# Films with (001) faces: calculated electron affinity, mean nearest-neighbour distance and band gap

For 13 films with (001) faces, electron affinity, mean nearest-neighbour distance and band gap were computed using PBEsol in VASP 6.6.1, and the results are collected below.

| crystal | crystal structure | film | electron affinity (eV) | mean nearest-neighbour distance (Å) | band gap (eV) |
|---|---|---|---|---|---|
| LiF(001) | rock salt | 16.0 Å | 0.7 | 1.99 | 7.0 |
| CsBr(001) | rock salt | 10.8 Å | 1.4 | 3.57 | 4.3 |
| BeO(001) | P4_2/mnm | 6.7 Å | 1.6 | 1.58 | 5.3 |
| MgF2(001) | rutile | 7.6 Å | 1.7 | 1.92 | 6.0 |
| HfPbO3(001) | Pnma | 5.8 Å | 1.9 | 2.05 | 3.6 |
| CaS(001) | rock salt | 8.5 Å | 2.5 | 2.79 | 2.4 |
| CaSe(001) | rock salt | 5.9 Å | 2.6 | 2.89 | 2.3 |
| Mg3Ge2O5(001) | – | 10 Å, Ge at the surface | 3.2 | 2.07 | 1.9 |
| MgGeO3(001) | C2/m | 12.5 Å | 3.9 | 1.88 | 2.5 |
| AgCl(001) | – | 11 Å, Ag at the surface | 4.5 | 2.69 | 0.9 |
| SnO2(001) | Fd-3m | 4.5 Å | 5.1 | 2.05 | 1.4 |
| Sc3Al2N5(001) | – | 11 Å, Al at the surface | 5.2 | 2.10 | 0.2 |
| SiGeO4(001) | P-42_1m | 16.7 Å | 5.3 | 1.80 | 1.0 |

Sorting by electron affinity puts the crystals roughly, but not strictly, in order of falling band gap. Compare MgF2(001) with CsBr(001). The electron affinity of MgF2(001) is 1.7 eV, that of CsBr(001) 1.4 eV, and yet the band gap of MgF2(001) (6.0 eV) is larger than that of CsBr(001) (4.3 eV).

Mean electron affinity: 4.1 eV for the 3 crystals that contain germanium, 2.7 eV for all others. Between LiF(001) (0.7 eV) and SiGeO4(001) (5.3 eV) lies the whole spread of electron affinity in this table.